Computed energy above the bulk and mean nearest-neighbour distance of sheets that contain indium

The following 9 sheets that contain indium were calculated with rev-vdW-DF2 in Quantum ESPRESSO 7.5, and the table reports their energy above the bulk and mean nearest-neighbour distance.

```
crystal	form	energy above the bulk (J/m²)	mean nearest-neighbour distance (Å)
In2SbCl	single layer	0.138	2.8973
GaIn5Se4S2	single layer	0.254	2.5723
GaInSeS	single layer	0.260	2.5128
GaIn3Se2S2	2 layers	0.261	2.5141
In2TeSe	3 layers	0.266	2.7640
InSiTe3	3 layers	0.299	2.5924
InGeBiTe4	2 layers	0.377	2.9655
InSe	3 layers	0.420	2.6938
ZnIn2S4	single layer	0.493	2.4334
```

Of all entries, ZnIn2S4 shows the highest energy above the bulk (0.493 J/m²). At the other end stands In2SbCl, with 0.138 J/m². The energies above the bulk and mean nearest-neighbour distances listed here do not follow each other in any evident way.